Computed longitudinal speed of sound, mean nearest-neighbour distance and elastic constant C12 of crystals of space group R3m that contain tin

The table below lists the longitudinal speed of sound, mean nearest-neighbour distance and elastic constant C12 of 15 crystals of space group R3m that contain tin, calculated with PET-OMAD-S in UPET 0.3.1.

| crystal | longitudinal speed of sound (km/s) | mean nearest-neighbour distance (Å) | C12 (GPa) |
|---|---|---|---|
| Mg4SiSn3N8 | 6.7 | 1.940 | 91.2 |
| Si8GeSn | 6.4 | 2.377 | 50.0 |
| CdSnBiP | 3.0 | 2.613 | 37.2 |
| Si5Ge4Sn | 5.4 | 2.407 | 46.6 |
| Ge2SnN4 | 7.4 | 1.982 | 109.2 |
| HgSnTeSe | 3.0 | 2.941 | 43.6 |
| Sn4Se3S5 | 3.8 | 2.610 | 22.5 |
| Ge4SnPb4C | 3.1 | 2.577 | 36.0 |
| Si9Sn | 6.8 | 2.369 | 51.2 |
| Cd4SnTe4Se | 3.4 | 2.961 | 34.2 |
| SiSn2C5 | 6.1 | 1.762 | 153.4 |
| Ge11Sn3 | 4.2 | 2.503 | 35.1 |
| Ge2SnPb2 | 2.8 | 2.698 | 30.0 |
| Mg4Si3SnN8 | 8.0 | 1.827 | 95.4 |
| Si5Ge3Sn2 | 5.0 | 2.441 | 43.3 |

Mg4Si3SnN8 has the highest longitudinal speed of sound in the table, 8.0 km/s, and Ge2SnPb2 the lowest, 2.8 km/s. Looking down the columns, the crystals with the larger mean nearest-neighbour distance usually have the lower longitudinal speed of sound. Compare Ge2SnN4 and SiSn2C5: the mean nearest-neighbour distance is larger for Ge2SnN4 (1.982 Å, against 1.762 Å), but the longitudinal speed of sound is higher (7.4 km/s, against 6.1 km/s). The same happens with Cd4SnTe4Se and CdSnBiP. Although Cd4SnTe4Se has a larger mean nearest-neighbour distance than CdSnBiP (2.961 Å versus 2.613 Å), it has a longitudinal speed of sound of 3.4 km/s, which is higher than the 3.0 km/s found for CdSnBiP. Taking the 3 crystals that contain nitrogen on their own, their longitudinal speed of sound averages 7.4 km/s, against 4.4 km/s for the rest.